## Table of lattice parameter a and formation energy for crystals of space group Pmm2 that contain selenium

I used VASP with LAK to calculate the lattice parameter a and formation energy for 8 crystals of space group Pmm2 that contain selenium. The table gives the values I obtained.

| crystal | a (Å) | formation energy (eV/atom) |
|---|---|---|
| ZnCdSeS | 4.10 | -0.9251 |
| MgZn3Se4 | 4.11 | -1.0334 |
| MgCdSeS | 4.20 | -1.2160 |
| MgZnTeSe | 4.31 | -0.9422 |
| CdHgSeS | 4.35 | -0.4696 |
| CdPbSeS | 4.41 | -0.6777 |
| MgHgTeSe | 4.55 | -0.5970 |
| CdHgTeSe | 4.61 | -0.3721 |

The lattice parameter a ranges from 4.10 Å for ZnCdSeS to 4.61 Å for CdHgTeSe. In general I found that a larger lattice parameter a goes together with a higher formation energy, but not in every case. For MgCdSeS and ZnCdSeS, the relation is reversed. The lattice parameter a of MgCdSeS is larger (4.20 Å against 4.10 Å), but its formation energy is lower (-1.2160 eV/atom against -0.9251 eV/atom). The 3 crystals that contain mercury have a mean lattice parameter a of 4.50 Å, while the others have a mean of 4.23 Å.